Data on crystals that contain indium: longitudinal speed of sound and shear modulus

Calculations with PET-MAD-S 1.6 in UPET 0.3.1 gave the longitudinal speed of sound and shear modulus listed here for 15 crystals that contain indium.

| crystal | longitudinal speed of sound (km/s) | shear modulus (GPa) |
|---|---|---|
| InCuSn (R-3m) | 3.4 | 20.5 |
| InAuPdPt (Pmm2) | 3.6 | 45.6 |
| MgAlInTe2S2 (C2) | 3.8 | 17.2 |
| AlInSbN (Cm) | 3.9 | 24.7 |
| AlIn2Sb2P (P3m1) | 4.1 | 23.3 |
| GaIn3Sb2P2 (Fmm2) | 4.2 | 27.2 |
| AlGaInBSb4 (Cm) | 4.2 | 31.1 |
| AlIn5SbAs3P2 (Cm) | 4.3 | 28.0 |
| CuInS2 (Pmn2_1) | 4.4 | 22.1 |
| Ga2In2SbAsP2 (Cm) | 4.5 | 32.7 |
| Al5InAs6 (Pm) | 5.3 | 36.7 |
| Al2In2SeS5 (C2) | 5.6 | 35.2 |
| Al2GaIn2N5 (Cm) | 7.3 | 93.5 |
| Sc6GaInN8 (Fmm2) | 7.5 | 70.7 |
| YSc4AlIn2N8 (C2/m) | 8.0 | 121.0 |

The highest longitudinal speed of sound in the table belongs to YSc4AlIn2N8, at 8.0 km/s, and the lowest to InCuSn, at 3.4 km/s. Where the longitudinal speed of sound is higher, the shear modulus is mostly higher too. The tendency does not hold for CuInS2 and InAuPdPt. Although the longitudinal speed of sound of CuInS2, 4.4 km/s, is higher than that of InAuPdPt, 3.6 km/s, its shear modulus of 22.1 GPa is lower than the 45.6 GPa of InAuPdPt. Of the crystals, 4 contain nitrogen. Their mean longitudinal speed of sound is 6.7 km/s, compared with 4.3 km/s for the remainder.